Crystals of space group Cm compared by bulk modulus, mean nearest-neighbour distance, density and shear modulus

For each of 17 crystals of space group Cm the table gives bulk modulus, mean nearest-neighbour distance, density and shear modulus from GFN1-xTB calculations run in tblite.

```
crystal        bulk modulus (GPa)  mean nearest-neighbour distance (Å)  density (g/cm³)  shear modulus (GPa)
Al4Ga4As3P5                  65.0                                2.402             3.60                   35
Al6GaInAs2P6                 68.2                                2.405             3.20                   33
AlGa4InAs2P4                 68.0                                2.416             4.19                   34
Ga3In3As2P4                  67.0                                2.452             4.71                   29
Si8GeSn2Pb                   69.3                                2.457             4.09                   28
Al2Ga2SbAsP2                 66.2                                2.420             4.05                   31
Al3Ga2InAs3P3                62.3                                2.398             4.00                   29
Si6GeSnC8                   194.9                                1.931             4.08                  124
AlB3P2N2                    163.2                                1.758             2.96                   94
TaSi3Ge3C                    83.7                                2.137             5.41                   20
Al5In3P8                     68.6                                2.422             3.26                   31
Ga6SbAsP4                    64.3                                2.455             4.32                   34
Si5Ge4SnC2                   92.2                                2.156             4.19                   45
Si6Ge4SnC                    84.6                                2.309             3.88                   37
Cu3I2Br                      51.5                                2.608             5.17                   16
AlGa4As5                     55.8                                2.469             4.79                   29
In7As2P3N2                   55.9                                2.428             5.43                   17
```

The mean nearest-neighbour distance ranges from 1.758 Å for AlB3P2N2 to 2.608 Å for Cu3I2Br. Crystals with a larger mean nearest-neighbour distance tend to have a lower bulk modulus. The tendency fails for Si8GeSn2Pb compared with Al3Ga2InAs3P3. Its mean nearest-neighbour distance is larger (2.457 Å against 2.398 Å), but its bulk modulus is higher (69.3 GPa against 62.3 GPa).